We calculated gap between filled and empty levels, defect formation energy and outward shift of the neighbours for 11 tellurium vacancies. The runs used rev-vdW-DF2 in VASP. Results are in the table.

\begin{tabular}{lrrrrr}
\hline
crystal & crystal structure & defect & gap between filled and empty levels (eV) & defect formation energy (eV) & mean outward shift of neighbours (Å) \\
\hline
Mo4Te7S & P3m1 & Te vacancy (site 3 of 7), cell of 35 atoms & 0.000 & 2.58 & 0.14 \\
Ge2SbAsTe5 & P3m1 & Te vacancy (next to 3 As and 3 Ge), cell of 35 atoms & 0.000 & 2.03 & -0.04 \\
WMoTe2S2 & P3m1 & Te vacancy (next to 3 Mo), cell of 23 atoms & 0.000 & 2.20 & -0.05 \\
GeBi2Sb2Te7 & P3m1 & Te vacancy (site 5 of 7), cell of 35 atoms & 0.257 & 1.95 & -0.06 \\
Ge2Sb2Te5 & P-3m1 & Te vacancy (next to 6 Ge), cell of 35 atoms & 0.000 & 2.21 & -0.07 \\
GeBiSb3Te7 & P3m1 & Te vacancy (site 5 of 7), cell of 35 atoms & 0.282 & 1.90 & -0.08 \\
WMo3Te4Se4 & Pm & Te vacancy (site 3 of 4), cell of 23 atoms & 0.159 & 2.48 & -0.09 \\
W2TeSeS2 & P3m1 & Te vacancy, cell of 23 atoms & 0.246 & 1.64 & -0.10 \\
W4Te3Se5 & Pm & Te vacancy (site 2 of 3), cell of 23 atoms & 0.421 & 2.62 & -0.12 \\
Ga8Te2Se3S3 & P1 & Te vacancy (site 2 of 2), cell of 31 atoms & 0.247 & 1.51 & -0.32 \\
Al2Te3 & R3 & Te vacancy (site 1 of 4), cell of 29 atoms & 0.671 & 0.66 & -0.39 \\
\hline
\end{tabular}

Compare the Te vacancy in W2TeSeS2 and the Te vacancy in Ga8Te2Se3S3. Gap between filled and empty levels: 0.246 eV and 0.247 eV, almost equal. Outward shift of the neighbours: -0.10 Å and -0.32 Å, clearly apart. The trend is negative. Crystals whose gap between filled and empty levels is larger usually show a smaller outward shift of the neighbours.

The trend fails for the Te vacancy in GeBi2Sb2Te7 and the Te vacancy in WMo3Te4Se4. Of the two, the Te vacancy in GeBi2Sb2Te7 has the larger gap between filled and empty levels, at 0.257 eV against 0.159 eV. Yet its outward shift of the neighbours of -0.06 Å is larger than the -0.09 Å of the Te vacancy in WMo3Te4Se4. Grouped by whether they contain molybdenum: mean gap between filled and empty levels is 0.053 eV for the 3 that do and 0.266 eV for those that do not.

The defect energies assume neutral defects. Atoms added or removed come from or go to the pure elements.